Results for crystals that contain germanium: elastic constant C13 and formation energy

Calculations with r2SCAN in the unnamed plane-wave code gave the elastic constant C13 and formation energy of the 11 crystals that contain germanium listed here. Whether each of these crystals can actually be made was not shown by the calculations. Some of them exist only on paper.

```
crystal       structure  C13 (GPa)  formation energy (eV/atom)
Al2GeC         P6_3/mmc       15.8                      -0.056
GeO2              I-42d       24.0                      -1.745
Si3Ge              P3m1       31.0                       0.023
GePb4Te5           R-3m       32.5                      -0.392
La3ScGe3          P-6m2       40.6                      -0.845
ZrHfSiGe         P4/mmm       42.5                      -0.724
BaSr2MgGe2O8      P-3m1       45.2                      -2.709
Nb3GeO8          P4/mmm       49.7                      -2.313
HfTaGe           I4/mmm       97.1                      -0.629
Ti2Pt2SiGe        P-4m2      140.9                      -1.022
TaWGe              I4mm      157.8                       0.066
```

The highest formation energy was found for TaWGe, at 0.066 eV/atom. The lowest formation energy belonged to BaSr2MgGe2O8, at -2.709 eV/atom. In these results, formation energy and elastic constant C13 did not appear to be related in any clear way. The mean formation energy was -2.256 eV/atom for the 3 crystals that contain oxygen, and -0.447 eV/atom for the rest.